### Calculated substitution energy, change in volume per atom and distance to the site's neighbours across chlorine-doped crystals that contain sulfur

This table gathers 14 chlorine-doped crystals that contain sulfur and gives the substitution energy, change in volume per atom and distance to the site's neighbours of each, as PBE predicts them in VASP.

<table>
<tr><th>crystal</th><th>crystal structure</th><th>defect</th><th>substitution energy (eV)</th><th>change in volume (%)</th><th>mean distance to neighbours (Å)</th></tr>
<tr><td>Mg2SnPb3S6</td><td>P3m1</td><td>Cl-doped, cell of 36 atoms</td><td>-0.3</td><td>0.490</td><td>3.1111</td></tr>
<tr><td>Zn2SeS</td><td>P6_3mc</td><td>Cl-doped, cell of 32 atoms</td><td>1.3</td><td>2.629</td><td>2.6163</td></tr>
<tr><td>Li5CuSO2</td><td>P4/mmm</td><td>Cl-doped, cell of 36 atoms</td><td>0.7</td><td>0.182</td><td>2.7706</td></tr>
<tr><td>Hf2Si2SeS</td><td>P4mm</td><td>Cl-doped, cell of 24 atoms</td><td>0.9</td><td>1.554</td><td>2.7442</td></tr>
<tr><td>K2S</td><td>antifluorite</td><td>Cl-doped, cell of 24 atoms</td><td>0.1</td><td>3.283</td><td>3.4177</td></tr>
<tr><td>ScS</td><td>R-3m</td><td>Cl-doped, +3% biaxial strain in the (111) plane, cell of 32 atoms</td><td>1.3</td><td>0.487</td><td>2.8452</td></tr>
<tr><td>ZnCdSeS</td><td>P3m1</td><td>Cl-doped, cell of 32 atoms</td><td>0.6</td><td>1.877</td><td>2.7260</td></tr>
<tr><td>Cd4HgS5</td><td>R3m</td><td>Cl-doped, cell of 30 atoms</td><td>0.0</td><td>2.648</td><td>2.9283</td></tr>
<tr><td>Zn6SeS5</td><td>P3m1</td><td>Cl-doped, cell of 48 atoms</td><td>1.5</td><td>1.694</td><td>2.5797</td></tr>
<tr><td>ZrSO</td><td>P2_13</td><td>Cl-doped, cell of 24 atoms</td><td>0.7</td><td>0.254</td><td>2.9486</td></tr>
<tr><td>Zn2CdS3</td><td>R3</td><td>Cl-doped, cell of 24 atoms</td><td>1.2</td><td>3.397</td><td>2.6781</td></tr>
<tr><td>ZnBeS2</td><td>P3m1</td><td>Cl-doped, −3% biaxial strain in the (0001) plane, cell of 36 atoms</td><td>2.4</td><td>0.825</td><td>2.4056</td></tr>
<tr><td>ZnS</td><td>zinc blende</td><td>Cl-doped, cell of 32 atoms</td><td>1.5</td><td>2.714</td><td>2.6130</td></tr>
<tr><td>Zn3SeS2</td><td>Cm</td><td>Cl-doped, cell of 36 atoms</td><td>1.2</td><td>1.279</td><td>2.6027</td></tr>
</table>

Where the substitution energy is higher, the distance to the site's neighbours tends to be smaller. Compare Cl-doped ScS with Cl-doped ZnCdSeS. The substitution energy is higher for Cl-doped ScS, 1.3 eV against 0.6 eV, and still the distance to the site's neighbours of Cl-doped ScS is larger: 2.8452 Å against 2.7260 Å. The 7 crystals that contain zinc have a mean distance to the site's neighbours of 2.6031 Å, while the others average 2.9665 Å.